Minimum optical phonon frequency and volume per atom of crystals of two elements

Using r2SCAN in the unnamed code, we computed the minimum optical phonon frequency and volume per atom of 14 crystals of two elements. The table summarizes what came out. The mean atomic mass follows from the formula, so it does not depend on the method used.

```
crystal     structure  min. optical phonon at Γ (cm⁻¹)  volume per atom (Å³)  mean atomic mass (u)
La5In3       P6_3/mcm                           −44.36                  34.9                   130
Sn7C            P-43m                            44.48                  29.7                   105
InBr             Cmcm                            19.13                  32.5                    97
TiSn        NiAs type                           121.41                  22.2                    83
SnS              Pnma                            38.20                  25.6                    75
OsO2           rutile                           162.43                  10.6                    74
Ge3C            P-6m2                            57.25                  17.4                    57
CeO2           rutile                            64.96                  15.7                    57
CeO2         I4_1/amd                           110.91                  18.0                    57
Si5Ge3             Cm                            87.09                  21.0                    45
Na3As        P6_3/mmc                            63.01                  24.7                    36
ZnO2             Pa-3                           131.91                   9.6                    32
Mg2C3            Pnnm                           109.52                  12.5                    17
Be2Si    antifluorite                           370.40                  12.3                    15
```

The table shows an inverse tendency between minimum optical phonon frequency and volume per atom. A higher minimum optical phonon frequency mostly comes with a smaller volume per atom. A counterexample: TiSn (minimum optical phonon frequency 121.41 cm⁻¹, volume per atom 22.2 Å³) and CeO2 (rutile) (minimum optical phonon frequency 64.96 cm⁻¹, volume per atom 15.7 Å³). The minimum optical phonon frequency of TiSn is higher, yet its volume per atom is larger. Si5Ge3 and Ge3C are a further exception. The minimum optical phonon frequency is higher for Si5Ge3 (87.09 cm⁻¹) than for Ge3C (57.25 cm⁻¹), but the volume per atom does not follow, since 21.0 Å³ for Si5Ge3 is larger than 17.4 Å³ for Ge3C. The highest minimum optical phonon frequency in the table belongs to Be2Si, and the lowest minimum optical phonon frequency belongs to La5In3. In the phonon table, a negative frequency stands for an imaginary one. When such a value appears, the structure is not stable in the form given and should not be treated as a stable result.